Here we list band gaps for 8 crystals that contain molybdenum. The calculations used MS2 and were run in VASP 6.6.1. The structures used here come from an earlier relaxation with PBE+D3(BJ). The column for mean atomic mass is taken from the formula. No calculation was needed for it.

| crystal | mean atomic mass (u) | band gap (eV) |
|---|---|---|
| Mo2Se3S (P-6m2) | 76.8 | 0.49 |
| WMoSeS3 (P3m1) | 75.8 | 0.75 |
| WMoSe2S2 (Cm) | 83.6 | 0.86 |
| HfReMo2S8 (P3m1) | 67.8 | 0.00 |
| Ti2NbMoS8 (P-6m2) | 45.1 | 0.00 |
| Mo2Se3S (P3m1) | 76.8 | 0.78 |
| WMoSe3S (P3m1) | 91.5 | 0.84 |
| W3MoSe2S6 (Imm2) | 83.1 | 0.89 |

Mean band gap: 0.83 eV for the 4 crystals that contain tungsten, 0.32 eV for the others. Crystals with a larger band gap mostly have a higher mean atomic mass as well. There are exceptions. Compare W3MoSe2S6 and WMoSe3S. W3MoSe2S6 has the larger band gap, 0.89 eV against 0.84 eV. But its mean atomic mass is lower, 83.1 u against 91.5 u.